### Fermi velocity and maximum atomic spin moment of crystals of space group Pmmm that contain palladium

Values: Fermi velocity and maximum atomic spin moment of 13 crystals of space group Pmmm that contain palladium, obtained from PBE calculations run in GPAW 26.7.0. The crystal structures were relaxed beforehand with PBEsol.

| crystal | mean Fermi velocity (×10⁵ m/s) | max. spin moment of an atom (μB) |
|---|---|---|
| MnCoPdPt | 2.726 | 3.264 |
| CoNiPdPt | 2.874 | 1.917 |
| Co3Pd | 2.999 | 1.800 |
| FeCoCuPd | 3.108 | 2.888 |
| MnFePdPt | 3.134 | 3.349 |
| MnFeCoPd | 3.147 | 3.378 |
| FeCoPdRh | 3.166 | 2.885 |
| FeCoAuPd | 3.186 | 2.966 |
| Co2PdPt | 3.210 | 1.864 |
| MnNiPdPt | 3.264 | 3.427 |
| FePd2Pt | 3.308 | 3.079 |
| FeNiPdRh | 3.417 | 2.985 |
| Fe2PdPt | 4.528 | 2.859 |

In this table, maximum atomic spin moment and Fermi velocity show no clear relation. The Fermi velocity ranges from 2.726 ×10⁵ m/s for MnCoPdPt to 4.528 ×10⁵ m/s for Fe2PdPt.